**Work function and density of states near the Fermi level of films with (11-20) faces**

Calculations with WC in SIESTA gave the work function and density of states near the Fermi level of 14 films with (11-20) faces, which are listed in the table. The structures used here had first been relaxed with PBE.

\begin{tabular}{lrrrr}
\hline
crystal & crystal structure & film & work function (eV) & DOS within 0.2 eV of the Fermi level (states/eV per atom) \\
\hline
Si4Ge2SnC3(11-20) & R3m & 7.0 Å & 4.519 & 0.21 \\
SrAu2(11-20) & P6/mmm & 9.6 Å & 3.343 & 0.30 \\
ScAuGe(11-20) & P6\_3mc & 4.4 Å & 4.220 & 0.39 \\
TaVC2(11-20) & – & 9 Å, V at the surface & 3.939 & 0.46 \\
HfTa3V2C6(11-20) & – & 9 Å, Hf at the surface & 3.387 & 0.47 \\
Mn2BiSb(11-20) & P-6m2 & 6.3 Å & 4.174 & 0.51 \\
BaNa9(11-20) & P-6m2 & 3.9 Å & 1.976 & 0.53 \\
TaN(11-20) & WC type & 7.4 Å & 4.181 & 0.53 \\
AgSnTeSe(11-20) & R3m & 4.2 Å & 4.981 & 0.61 \\
ZrNbSiB(11-20) & R3m & 5.1 Å & 3.725 & 0.67 \\
TiNb3C2N2(11-20) & P-6m2 & 4.6 Å & 3.517 & 0.82 \\
MgPtO2(11-20) & R-3m & 7.4 Å & 4.294 & 0.91 \\
TaCu(11-20) & R-3m & 5.6 Å & 3.415 & 0.92 \\
Fe2TeSe(11-20) & P-6m2 & 8.0 Å & 5.001 & 1.30 \\
\hline
\end{tabular}

In this set, the work function did not follow the density of states near the Fermi level in any clear way. The density of states near the Fermi level was highest for Fe2TeSe(11-20) and lowest for Si4Ge2SnC3(11-20), with values of 1.30 states/eV per atom and 0.21 states/eV per atom.